Calculations with PBE in GPAW gave the mean nearest-neighbour distance and density of states near the Fermi level of the 9 crystals that contain nickel listed here.

| crystal | structure | mean nearest-neighbour distance (Å) | DOS within 0.2 eV of the Fermi level (states/eV per atom) |
|---|---|---|---|
| LaNi2 | cubic Laves | 2.758 | 0.591 |
| InNiCu2 | F-43m | 2.625 | 0.434 |
| Ni2CuSn | F-43m | 2.598 | 0.577 |
| NiCuSn2 | P-3m1 | 2.598 | 0.406 |
| AlNi | Amm2 | 2.473 | 0.499 |
| TiNiPt2Si4 | Pm | 2.421 | 0.584 |
| NiIr2Si6 | P-3m1 | 2.419 | 0.249 |
| Ni3Pt3Si2Ge | P-6 | 2.399 | 0.260 |
| Ni2PtSi6 | P-3m1 | 2.368 | 0.300 |

LaNi2 had the largest mean nearest-neighbour distance in the table (2.758 Å), and Ni2PtSi6 had the smallest mean nearest-neighbour distance (2.368 Å). As a tendency, the mean nearest-neighbour distance was larger for crystals with a higher density of states near the Fermi level. One exception was TiNiPt2Si4: its density of states near the Fermi level was higher than that of InNiCu2 (0.584 states/eV per atom against 0.434 states/eV per atom), yet its mean nearest-neighbour distance was smaller (2.421 Å against 2.625 Å).